**Change in volume per atom, substitution energy and distance to the site's neighbours for a set of point defects in crystals that contain tantalum**

Listed below are the change in volume per atom, substitution energy and distance to the site's neighbours of 9 point defects in crystals that contain tantalum. All values were obtained from calculations with PET-OMAD-S in UPET 0.3.1.

| crystal | crystal structure | defect | change in volume (%) | substitution energy (eV) | mean distance to neighbours (Å) |
|---|---|---|---|---|---|
| Ta2O5 | Cmmm | Sn-doped, cell of 28 atoms | 1.22 | 6.014 | 2.05 |
| TaNbO5 | Pm | Zr-doped, cell of 28 atoms | 1.55 | 0.559 | 2.08 |
| HfTaV4 | F-43m | Ti-doped, cell of 24 atoms | −0.17 | 0.437 | 2.99 |
| Zr2TaSiC4 | P3m1 | Ga-doped, cell of 32 atoms | 1.00 | 0.505 | 2.16 |
| TaNbCr4 | F-43m | Ti-doped, cell of 24 atoms | −0.44 | −0.040 | 2.86 |
| TaPbS2 | P6_3/mmc | Bi-doped, cell of 32 atoms | −0.11 | 0.118 | 2.87 |
| TaSi4C5 | P3m1 | P-doped, cell of 40 atoms | 2.33 | 0.426 | 2.24 |
| Ta5Ge3 | I4/mcm | Ga-doped, cell of 32 atoms | 0.00 | 0.183 | 2.63 |
| TaW7N8 | Pm | Bi-doped, cell of 32 atoms | 13.61 | 0.979 | 2.87 |

A higher substitution energy tends to go with a larger change in volume per atom in this table. Sn-doped Ta2O5 and P-doped TaSi4C5 run against this tendency. Although Sn-doped Ta2O5 has the higher substitution energy (6.014 eV, compared with 0.426 eV for P-doped TaSi4C5), its change in volume per atom of 1.22 % is smaller than the 2.33 % of P-doped TaSi4C5. The highest substitution energy in the table is found for Sn-doped Ta2O5 (6.014 eV), the lowest for Ti-doped TaNbCr4 (−0.040 eV).

Only neutral defects were considered, and the pure elements were taken as the source and sink of the exchanged atoms.